## Notes on crystals of space group P3m1: band gap, effective hole mass and effective electron mass

Here are 7 crystals of space group P3m1. For each one we give the band gap, effective hole mass and effective electron mass, calculated with revTPSS in VASP. The geometry of each crystal was relaxed earlier, using r2SCAN.

| crystal | band gap (eV) | hole mass (mₑ) | electron mass (mₑ) |
|---|---|---|---|
| Si2GePbO8 | 1.56 | 2.729 | 0.64 |
| Cd4Pb2Se3S3 | 1.41 | 0.884 | 0.33 |
| Mg2Cd4Se3S3 | 1.29 | 0.446 | 0.15 |
| Zn2Cd4Se3S3 | 0.92 | 0.328 | 0.11 |
| ZnPb2Te2Se | 0.56 | 0.574 | 0.20 |
| Mn2Cd4Se3S3 | 0.34 | 0.361 | 0.09 |
| ZrSiC2 | 0.32 | 0.282 | 0.32 |

Of all crystals here, Si2GePbO8 has the largest band gap: 1.56 eV. ZrSiC2 has the smallest band gap: 0.32 eV. Crystals with a larger band gap tend to have a larger effective hole mass as well. Compare Mg2Cd4Se3S3 with ZnPb2Te2Se. The band gap is 1.29 eV for Mg2Cd4Se3S3 and 0.56 eV for ZnPb2Te2Se. By the tendency, you would expect the opposite of what we find: the effective hole mass of Mg2Cd4Se3S3 is smaller, 0.446 mₑ against 0.574 mₑ.